**Sheets that contain phosphorus: band gap, ionisation energy and electron affinity**

Using GPAW with HSE06@PBE, we calculated the band gap, ionisation energy and electron affinity of 15 sheets that contain phosphorus. The table summarises these values. All structures had first been relaxed with PBEsol, and the calculations were then done on those structures.

```
crystal,band gap (eV),ionisation energy (eV),electron affinity (eV)
Al2PBr,1.018,5.15,4.13
PbP,1.042,5.57,4.53
BP,1.357,5.34,3.98
BiPS3,1.448,6.01,4.56
PbPTe3,1.460,5.24,3.78
B3P2N,1.515,4.63,3.12
PbPSe3,2.148,5.90,3.75
AlBP2,2.296,5.63,3.34
HgPSe2S,2.322,6.30,3.98
SiP,2.585,6.15,3.57
HgPSeS2,2.662,6.49,3.83
Al3P2N,2.712,5.23,2.52
PbPS3,2.865,6.46,3.59
B3PN2,2.964,5.06,2.10
AlP,3.208,5.85,2.64
```

Among these crystals, BiPS3 has the largest electron affinity, at 4.56 eV, and B3PN2 the smallest electron affinity, at 2.10 eV. Crystals with a larger electron affinity mostly have a smaller band gap, although this is a tendency rather than a strict rule. An exception appears with HgPSeS2 and B3P2N. The band gap of HgPSeS2 is larger (2.662 eV, against 1.515 eV for B3P2N), even though HgPSeS2 has the larger electron affinity (3.83 eV, against 3.12 eV). Although PbPTe3 and HgPSeS2 share nearly the same electron affinity, 3.78 eV and 3.83 eV, they differ clearly in band gap, which is 1.460 eV for PbPTe3 and 2.662 eV for HgPSeS2.